Here we summarize PBEsol calculations in Quantum ESPRESSO of the densities of states near the Fermi level for 8 crystals that contain oxygen. Only the mean atomic mass is not a calculated result. It is obtained from the chemical formula.

| crystal | structure | mean atomic mass (u) | DOS within 0.2 eV of the Fermi level (states/eV per atom) |
|---|---|---|---|
| MgHg2O3 | P-3m1 | 79 | 0.2 |
| CsO2 | I4/mmm | 55 | 2.1 |
| CuAuO4 | Amm2 | 54 | 0.6 |
| TcO2 | P4_2/mnm | 43 | 0.6 |
| CoAgO4 | Amm2 | 38 | 0.7 |
| MgCu3O4 | P3m1 | 35 | 0.9 |
| Fe2O3 | R-3c | 32 | 0.8 |
| Ca2TiCoO6 | P4/mmm | 28 | 0.4 |

Sorting the crystals by density of states near the Fermi level does not put them in any recognizable order of mean atomic mass. The density of states near the Fermi level spans from 0.2 states/eV per atom for MgHg2O3 to 2.1 states/eV per atom for CsO2.